# Crystals of two elements: density, Fermi velocity and formation energy

The table below lists the density, Fermi velocity and formation energy of 13 crystals of two elements, all calculated with PBE in SIESTA 5.4.2.

| crystal | structure | density (g/cm³) | mean Fermi velocity (×10⁵ m/s) | formation energy (eV/atom) |
|---|---|---|---|---|
| AgMo | Cmme | 10.01 | 5.6 | 0.2558 |
| WP | WC type | 12.08 | 6.6 | -0.3913 |
| AlGa | R-3m | 4.61 | 13.9 | 0.0355 |
| TiAl | P-3m1 | 3.66 | 3.7 | -0.1558 |
| BaAu2 | P6/mmm | 10.03 | 7.4 | -0.7384 |
| NbAg | CsCl type | 9.19 | 3.5 | 0.5340 |
| HfTa | P-3m1 | 14.62 | 3.0 | 0.2500 |
| TaIr3 | Cu3Au type | 20.82 | 5.9 | -0.6924 |
| NiCu | WC type | 9.02 | 3.3 | 0.0350 |
| BeTe | rock salt | 6.03 | 6.8 | 0.2045 |
| Nb3Zn | Pmm2 | 8.18 | 2.9 | 0.0847 |
| Ni2Pd | P-3m1 | 9.84 | 2.5 | 0.0683 |
| LuAl3 | Cu3Au type | 5.82 | 7.7 | -0.4227 |

TaIr3 comes out with the highest density in the table, 20.82 g/cm³, whilst TiAl has the lowest density, 3.66 g/cm³. For these crystals, the density and the Fermi velocity seem to vary independently of each other.